### The transverse speed of sound and Poisson's ratio of crystals that contain niobium

The table below lists the calculated transverse speed of sound and Poisson's ratio of 19 crystals that contain niobium. All values were obtained with SevenNet-0+D3(BJ) in SevenNet.

| crystal | transverse speed of sound (km/s) | Poisson's ratio |
|---|---|---|
| YNbSi2O8 (I-4) | 4.031 | 0.3087 |
| Ba2NbAlO6 (Fm-3m) | 3.705 | 0.2676 |
| TaNbN2 (Imm2) | 3.665 | 0.3012 |
| MgNb2O6 (P2_1/c) | 3.459 | 0.3092 |
| LiNbO3 (R3c) | 3.325 | 0.2911 |
| MgNb2O6 (P2_12_12) | 3.264 | 0.3321 |
| TaNbGa2O8 (P2) | 3.257 | 0.3282 |
| Y2TaNbO8 (P2) | 3.126 | 0.3074 |
| MgNb2O6 (P2/c) | 3.095 | 0.2823 |
| NbCuO3 (R-3c) | 2.922 | 0.3865 |
| YScTaNbO8 (P2) | 2.775 | 0.3319 |
| Ta5NbO15 (P1) | 2.660 | 0.3135 |
| KNbO3 (R3m) | 2.583 | 0.3878 |
| RbK2Nb3O9 (P3m1) | 2.481 | 0.3853 |
| Na2Nb4O11 (C2/m) | 2.409 | 0.3163 |
| Rb2KNb3O9 (P3m1) | 2.308 | 0.3888 |
| ScNbAs2 (P-6m2) | 2.220 | 0.3735 |
| SrHfTaNbO8 (Cm) | 2.172 | 0.3113 |
| Nb4Cu2O11 (C2/m) | 1.727 | 0.4132 |

The table points to an inverse tendency: the transverse speed of sound mostly declines as the Poisson's ratio grows. The tendency does not hold everywhere. For NbCuO3, the Poisson's ratio is 0.3865, above the 0.3113 of SrHfTaNbO8, but the transverse speed of sound of NbCuO3, 2.922 km/s, is higher than that of SrHfTaNbO8, 2.172 km/s. Averaged over the 3 crystals that contain potassium, the Poisson's ratio is 0.3873. For the remainder, the average is 0.3234.